Band gaps of crystals that contain nitrogen from calculation

Calculations with BLYP in SIESTA supply the band gaps of the 12 crystals that contain nitrogen gathered in the following table. The crystal structures had been relaxed with PBEsol before these calculations. Only the mean atomic mass was not calculated, since it follows directly from the formula.

```json
[
  {"crystal": "Al3In2As4N (R3m)", "mean atomic mass (u)": 62.4, "band gap (eV)": 0.00},
  {"crystal": "YSc3Ga3N7 (R3m)", "mean atomic mass (u)": 37.9, "band gap (eV)": 0.60},
  {"crystal": "YAlN2 (P4/mmm)", "mean atomic mass (u)": 36.0, "band gap (eV)": 0.65},
  {"crystal": "YSc3Al3N7 (R3m)", "mean atomic mass (u)": 28.8, "band gap (eV)": 0.23},
  {"crystal": "Ta3VCN3 (P3m1)", "mean atomic mass (u)": 81.0, "band gap (eV)": 0.00},
  {"crystal": "AlB4P4N (R3m)", "mean atomic mass (u)": 20.8, "band gap (eV)": 1.42},
  {"crystal": "WMoN2 (P3m1)", "mean atomic mass (u)": 77.0, "band gap (eV)": 0.00},
  {"crystal": "Sc3In2N5 (I4/mmm)", "mean atomic mass (u)": 43.5, "band gap (eV)": 0.53},
  {"crystal": "Sc3Al2N5 (I4/mmm)", "mean atomic mass (u)": 25.9, "band gap (eV)": 0.37},
  {"crystal": "MoN (P6_3/mmc)", "mean atomic mass (u)": 55.0, "band gap (eV)": 0.00},
  {"crystal": "VW4N5 (I4/m)", "mean atomic mass (u)": 85.6, "band gap (eV)": 0.00},
  {"crystal": "YSc3In3N7 (R3m)", "mean atomic mass (u)": 47.6, "band gap (eV)": 0.89}
]
```

Broadly, the band gap and the mean atomic mass move in opposite directions, with some exceptions. An exception appears with YSc3In3N7 and YSc3Al3N7. Although YSc3In3N7 has the larger band gap (0.89 eV against 0.23 eV), its mean atomic mass of 47.6 u is higher than the 28.8 u of YSc3Al3N7. In the series YSc3Al3N7 0.23 eV, YSc3Ga3N7 0.60 eV, YSc3In3N7 0.89 eV, the band gap increases steadily from one member to the next.